Mean nearest-neighbour distance and formation energy across crystals that contain vanadium

We calculate the mean nearest-neighbour distance and formation energy of 11 crystals that contain vanadium with PBEsol, running GPAW, and collect the results in this table.

| crystal | structure | mean nearest-neighbour distance (Å) | formation energy (eV/atom) |
|---|---|---|---|
| ZrVTe8 | P422 | 2.82 | −0.397 |
| TiVSiGe | Cm | 2.59 | −0.422 |
| Ti3VSi8 | C222 | 2.50 | −0.639 |
| V3Ge | Pm-3n | 2.43 | −0.383 |
| Ta2VC2 | R-3m | 2.13 | −0.581 |
| HfVWC2 | R3m | 2.12 | −0.455 |
| NbVC | P2_1/m | 2.08 | −0.471 |
| TaVBe2B2 | P-6m2 | 2.04 | −0.587 |
| Ti3VO8 | Immm | 1.93 | −2.886 |
| Lu2VPO8 | I-4m2 | 1.74 | −3.005 |
| V2O5 | C2/c | 1.70 | −2.227 |

The data show a tendency for the mean nearest-neighbour distance to follow the formation energy, so crystals with a higher formation energy mostly show a larger mean nearest-neighbour distance. HfVWC2 breaks the pattern relative to Ti3VSi8. Its formation energy is higher (−0.455 eV/atom against −0.639 eV/atom), while its mean nearest-neighbour distance is smaller (2.12 Å against 2.50 Å). The table's largest mean nearest-neighbour distance belongs to ZrVTe8 (2.82 Å), its smallest to V2O5 (1.70 Å).

Whether all of these crystals can be made lies outside what these calculations show. Some are known only on paper.